## Results for crystals that contain tin: mean nearest-neighbour distance, density of states near the Fermi level, formation energy and density

The table lists 10 crystals that contain tin together with their mean nearest-neighbour distance, density of states near the Fermi level, formation energy and density. All values were calculated with PBE in VASP 6.6.1.

| crystal | mean nearest-neighbour distance (Å) | DOS within 0.2 eV of the Fermi level (states/eV per atom) | formation energy (eV/atom) | density (g/cm³) |
|---|---|---|---|---|
| NbFeSn2O6 (P4/mmm) | 2.1156 | 0.31 | -1.62 | 6.3 |
| LiOsSn2O6 (Fm-3m) | 2.0916 | 0.31 | -1.13 | 7.2 |
| CuPtSn2 (P-3m1) | 2.7056 | 0.39 | -0.32 | 10.2 |
| LiNi2Sn (Heusler) | 2.6022 | 0.63 | -0.28 | 7.4 |
| TaSnS8 (P422) | 2.2331 | 0.20 | -0.26 | 4.1 |
| TiSnAs2Te2 (Imm2) | 2.8165 | 0.60 | -0.25 | 6.5 |
| Cu2AgPd3Sn2 (Pm) | 2.7459 | 0.38 | -0.25 | 10.0 |
| Cu3Pd3Sn2 (R3m) | 2.6399 | 0.34 | -0.25 | 9.9 |
| CuAuSnSb (P3m1) | 2.7297 | 0.44 | -0.08 | 9.5 |
| Si2GeSnC2 (Cm) | 2.0321 | 0.09 | 0.33 | 4.9 |

Of all the crystals here, TiSnAs2Te2 has the largest mean nearest-neighbour distance, with 2.8165 Å. The smallest mean nearest-neighbour distance is found for Si2GeSnC2, with 2.0321 Å. For most crystals here, the density of states near the Fermi level and the mean nearest-neighbour distance change in the same direction. A higher density of states near the Fermi level usually comes with a larger mean nearest-neighbour distance. Not every pair fits. Compare LiNi2Sn (density of states near the Fermi level 0.63 states/eV per atom, mean nearest-neighbour distance 2.6022 Å) with Cu2AgPd3Sn2 (density of states near the Fermi level 0.38 states/eV per atom, mean nearest-neighbour distance 2.7459 Å). The density of states near the Fermi level is higher for LiNi2Sn, and yet the mean nearest-neighbour distance is smaller.